# Calculated surface energy and mean nearest-neighbour distance of films that contain copper

Here we collect calculated values of the surface energy and mean nearest-neighbour distance for 13 films that contain copper. Every value comes from SevenNet-l3i5 calculations run in SevenNet.

| crystal | crystal structure | film | surface energy (J/m²) | mean nearest-neighbour distance (Å) |
|---|---|---|---|---|
| ZnCu2GeSe2S2(010) | Pmn2_1 | 13.2 Å | 0.112 | 2.310 |
| GaCuSe2(110) | I-42d | 7.9 Å | 0.352 | 2.390 |
| Ba2CuO3(010) | Immm | 4.1 Å | 0.498 | 2.121 |
| La2CdCu2(100) | Cmmm | 8.7 Å | 0.620 | 2.788 |
| Lu4Zn2CuIr(10-10) | R-3m | 4.1 Å | 0.936 | 2.785 |
| Al2Cu(101) | I4/mcm | 11.3 Å | 1.055 | 2.506 |
| Al2CuAgO4(11-20) | P-6m2 | 7.3 Å | 1.141 | 1.876 |
| Ti2AlCu(110) | Pmmm | 6.9 Å | 1.420 | 2.698 |
| MnAlCoCu(110) | P4mm | 4.2 Å | 1.449 | 2.386 |
| Al4CuRu(100) | P2_1/m | 8.2 Å | 1.450 | 2.487 |
| Ni2Cu3(110) | I4/mmm | 5.3 Å | 1.714 | 2.463 |
| Ni2Cu2Ru(001) | C2/m | 8.1 Å | 1.822 | 2.446 |
| Co3Cu2(001) | C2/m | 7.9 Å | 1.951 | 2.433 |

We find no clear pattern linking the surface energy to the mean nearest-neighbour distance in this set.